Calculated effective hole mass, maximum zone-centre phonon frequency without LO shift and elastic constant C12 for crystals of space group I-42m

The unnamed code was used with PBEsol to calculate effective hole mass, maximum zone-centre phonon frequency without LO shift and elastic constant C12. The calculations cover 8 crystals of space group I-42m. The table below gives the results.

| crystal | hole mass (mₑ) | max. phonon at Γ, no LO shift (cm⁻¹) | C12 (GPa) |
|---|---|---|---|
| CdAg2SiS4 | 0.877 | 497 | 62 |
| BeAl2SiP4 | 0.333 | 550 | 64 |
| GaCd2AgSe4 | 0.121 | 234 | 49 |
| BaNa2SiS4 | 1.234 | 498 | 19 |
| Al4GeSb2Se | 0.195 | 351 | 43 |
| NaZn2AlTe4 | 0.289 | 311 | 32 |
| Mg2AlAuTe4 | 0.316 | 302 | 40 |
| MgCd2HgSe4 | 0.181 | 279 | 45 |

The highest elastic constant C12 in the table is that of BeAl2SiP4, 64 GPa. The lowest is that of BaNa2SiS4, 19 GPa. In this table, the effective hole mass and the elastic constant C12 show no clear relation.